# Net spin moment per atom and mean nearest-neighbour distance across a set of crystals that contain titanium

Here are 15 crystals that contain titanium with their net spin moment per atom and mean nearest-neighbour distance. Every value comes from a PBE calculation in SIESTA 5.4.2.

| crystal | structure | net moment per atom (μB) | mean nearest-neighbour distance (Å) |
|---|---|---|---|
| TiMnO3 | R3c | 1.00 | 1.92 |
| TiV3O8 | Immm | 0.25 | 1.92 |
| TiV3O8 | P2/m | 0.25 | 1.92 |
| TiTaO4 | Cmc2_1 | 0.17 | 1.93 |
| TiTa2VO8 | P2/m | 0.23 | 1.99 |
| ZrTi2NbO8 | Imm2 | 0.07 | 1.99 |
| TiTaO4 | I4_1md | 0.17 | 2.00 |
| TiTa2NbO8 | Imm2 | 0.14 | 2.01 |
| TiCrCN | Cm | 0.00 | 2.09 |
| Ba2TiTaO6 | P4/mmm | 0.02 | 2.19 |
| TiAlGa2P4 | Pm | 0.07 | 2.41 |
| TiCo3 | Cu3Au type | 0.67 | 2.54 |
| TiAl2Ni | I4/mmm | 0.29 | 2.64 |
| TiTaAl3Co | Amm2 | 0.16 | 2.70 |
| SrTi2Si2 | P-3m1 | 0.38 | 2.72 |

Plot net spin moment per atom against mean nearest-neighbour distance for this set and you get a scatter without an obvious trend. The largest net spin moment per atom belongs to TiMnO3, at 1.00 μB, and the smallest net spin moment per atom to TiCrCN, at 0.00 μB. Compare TiMnO3 and TiTaO4 (Cmc2_1): the mean nearest-neighbour distance is almost equal (1.92 Å against 1.93 Å), the net spin moment per atom is not (1.00 μB against 0.17 μB).